# The volume per atom and maximum zone-centre phonon frequency without LO shift of crystals of space group P6_3/mmc that contain carbon, as calculated

For 7 crystals of space group P6_3/mmc that contain carbon, the volume per atom and maximum zone-centre phonon frequency without LO shift were calculated with SevenNet-l3i5, using SevenNet, and are collected in the following table.

```
crystal   volume per atom (Å³)  max. phonon at Γ, no LO shift (cm⁻¹)
Ta3Al3C5                 11.29                                864.04
Nb2Al3C4                 11.40                                859.95
Mo3SiC2                  12.10                                494.45
SiGe3C2                  13.23                                306.60
V2SnC                    13.74                                553.55
Ta2Al3C4                 11.34                                858.22
C                         5.72                               1413.29
```

A tendency can be seen for the volume per atom to be smaller where the maximum zone-centre phonon frequency without LO shift is higher. This does not hold for Nb2Al3C4 and Ta2Al3C4. The maximum zone-centre phonon frequency without LO shift of Nb2Al3C4 is higher (859.95 cm⁻¹ against 858.22 cm⁻¹), but its volume per atom is larger, at 11.40 Å³ against 11.34 Å³. The largest volume per atom in the table is found for V2SnC (13.74 Å³), and the smallest for C (5.72 Å³).